Here is what I got for 14 crystals that contain bismuth. The table lists their elastic constant C12, volume per atom, density and transverse speed of sound, all calculated with SevenNet-l3i5 in SevenNet 0.13.0.

| crystal | C12 (GPa) | volume per atom (Å³) | density (g/cm³) | transverse speed of sound (km/s) |
|---|---|---|---|---|
| Al4GaBi3O12 (R3) | 124.99 | 10.9 | 7.58 | 3.20 |
| TiBiO3 (cubic perovskite) | 119.69 | 12.3 | 8.22 | 2.54 |
| Ga2InBiO6 (R3) | 130.95 | 12.3 | 7.52 | 2.64 |
| LiHf2BiO6 (R3) | 76.34 | 13.2 | 8.39 | 2.50 |
| ScFeBi2O6 (R3) | 109.10 | 13.4 | 7.59 | 2.45 |
| LiBiO2 (R-3m) | 75.69 | 13.8 | 7.48 | 1.53 |
| Sr2FeBiO6 (P4/mmm) | 57.91 | 14.1 | 6.33 | 3.33 |
| CsBiF4 (R-3m) | 45.01 | 20.4 | 5.68 | 1.66 |
| AlBBiAs (P3m1) | 27.67 | 22.7 | 5.88 | 2.14 |
| Ag3Bi2SbSe6 (P-3m1) | 48.37 | 25.0 | 7.41 | 1.43 |
| TlBiSeS (P4/mmm) | 51.70 | 27.6 | 7.89 | 1.39 |
| GaInBi2 (P4_2/nmc) | 24.03 | 30.2 | 8.28 | 0.62 |
| AlInBiAs (R3m) | 29.08 | 31.9 | 5.54 | 1.62 |
| BaMg2Bi2 (P-3m1) | 25.68 | 35.2 | 5.71 | 1.35 |

Crystals with a larger volume per atom mostly have a lower elastic constant C12, though not in every case. I'd point to TlBiSeS and CsBiF4 as one exception. The volume per atom is 27.6 Å³ for TlBiSeS and 20.4 Å³ for CsBiF4, while the elastic constant C12 is 51.70 GPa for TlBiSeS and 45.01 GPa for CsBiF4, so the elastic constant C12 of TlBiSeS is higher despite its larger volume per atom. Whether all of these crystals can be made is not something these calculations show. Some of them exist only on paper.